For 12 crystals of space group Pm that contain sulfur, the table gives the Young's modulus and density. The calculations used Stillinger-Weber as implemented in LAMMPS 22 Jul 2025. Unlike the other columns, the mean atomic mass comes from the formula, not from the calculations.

```json
[
  {"crystal": "Hg4TeSeS2", "Young's modulus (GPa)": 51, "mean atomic mass (u)": 134.1, "density (g/cm³)": 8.02},
  {"crystal": "Cd3Hg3Te4S2", "Young's modulus (GPa)": 52, "mean atomic mass (u)": 126.1, "density (g/cm³)": 6.84},
  {"crystal": "Zn2Hg2Te3S", "Young's modulus (GPa)": 47, "mean atomic mass (u)": 118.3, "density (g/cm³)": 6.95},
  {"crystal": "Cd2Hg2Se3S", "Young's modulus (GPa)": 68, "mean atomic mass (u)": 111.9, "density (g/cm³)": 6.84},
  {"crystal": "ZnCd2HgSe3S", "Young's modulus (GPa)": 76, "mean atomic mass (u)": 95.0, "density (g/cm³)": 6.13},
  {"crystal": "Zn3Hg2TeSe2S2", "Young's modulus (GPa)": 63, "mean atomic mass (u)": 94.7, "density (g/cm³)": 6.40},
  {"crystal": "Zn2Cd2Hg2Se3S3", "Young's modulus (GPa)": 78, "mean atomic mass (u)": 90.8, "density (g/cm³)": 6.13},
  {"crystal": "Cd4TeSeS2", "Young's modulus (GPa)": 78, "mean atomic mass (u)": 90.0, "density (g/cm³)": 5.41},
  {"crystal": "Zn8Te5Se2S", "Young's modulus (GPa)": 81, "mean atomic mass (u)": 84.4, "density (g/cm³)": 5.42},
  {"crystal": "Zn6Te3Se2S", "Young's modulus (GPa)": 86, "mean atomic mass (u)": 80.4, "density (g/cm³)": 5.32},
  {"crystal": "Zn4TeSeS2", "Young's modulus (GPa)": 94, "mean atomic mass (u)": 66.5, "density (g/cm³)": 4.82},
  {"crystal": "Zn8TeSe2S5", "Young's modulus (GPa)": 90, "mean atomic mass (u)": 60.6, "density (g/cm³)": 4.60}
]
```

At 94 GPa, the Young's modulus of Zn4TeSeS2 is the highest in the set. The Young's modulus of Zn2Hg2Te3S is the lowest, at 47 GPa. There is a tendency for the Young's modulus to decrease as the density increases.

Hg4TeSeS2 and Zn2Hg2Te3S go against this tendency. The density of Hg4TeSeS2 is higher (8.02 g/cm³ against 6.95 g/cm³), yet its Young's modulus is higher (51 GPa against 47 GPa). The density of Zn2Hg2Te3S (6.95 g/cm³) is close to that of Cd2Hg2Se3S (6.84 g/cm³). The Young's modulus, however, is 47 GPa for Zn2Hg2Te3S and 68 GPa for Cd2Hg2Se3S. These calculations do not show whether all of these crystals can be made. Some exist only on paper.